## Tabulated Young's modulus and volume per atom of crystals of four elements

Listed below are 12 crystals of four elements together with their Young's modulus and volume per atom. These values were obtained from PET-MAD-S 1.6 calculations in UPET.

```json
[
  {"crystal": "HfSi2Ge3N8 (C2)", "Young's modulus (GPa)": 231.9, "volume per atom (Å³)": 11.2},
  {"crystal": "LiInW2O6 (Fm-3m)", "Young's modulus (GPa)": 259.7, "volume per atom (Å³)": 12.1},
  {"crystal": "HfTaSiC (R3m)", "Young's modulus (GPa)": 203.2, "volume per atom (Å³)": 14.6},
  {"crystal": "WMoBiP3 (Cm)", "Young's modulus (GPa)": 237.3, "volume per atom (Å³)": 17.1},
  {"crystal": "Al5As2P2N (R3m)", "Young's modulus (GPa)": 95.2, "volume per atom (Å³)": 19.3},
  {"crystal": "Cu2HgSiSe4 (I-42m)", "Young's modulus (GPa)": 66.7, "volume per atom (Å³)": 22.6},
  {"crystal": "Ca2Cd6SiGe (P4mm)", "Young's modulus (GPa)": 45.5, "volume per atom (Å³)": 23.3},
  {"crystal": "Al6Sb2As3P (P31m)", "Young's modulus (GPa)": 91.0, "volume per atom (Å³)": 24.6},
  {"crystal": "MgSnAsP (R3m)", "Young's modulus (GPa)": 55.8, "volume per atom (Å³)": 26.5},
  {"crystal": "Ta4InTe4Se4 (F-43m)", "Young's modulus (GPa)": 39.0, "volume per atom (Å³)": 26.7},
  {"crystal": "LiZnPTe4 (I-4)", "Young's modulus (GPa)": 28.6, "volume per atom (Å³)": 31.5},
  {"crystal": "Rb2CdI2Cl2 (I4/mmm)", "Young's modulus (GPa)": 19.8, "volume per atom (Å³)": 36.3}
]
```

A tendency is apparent: where the volume per atom is larger, the Young's modulus is usually lower. The tendency is not followed by LiInW2O6 and HfSi2Ge3N8. Here LiInW2O6 has the larger volume per atom, 12.1 Å³ compared with 11.2 Å³, while its Young's modulus of 259.7 GPa is higher than the value of 231.9 GPa for HfSi2Ge3N8.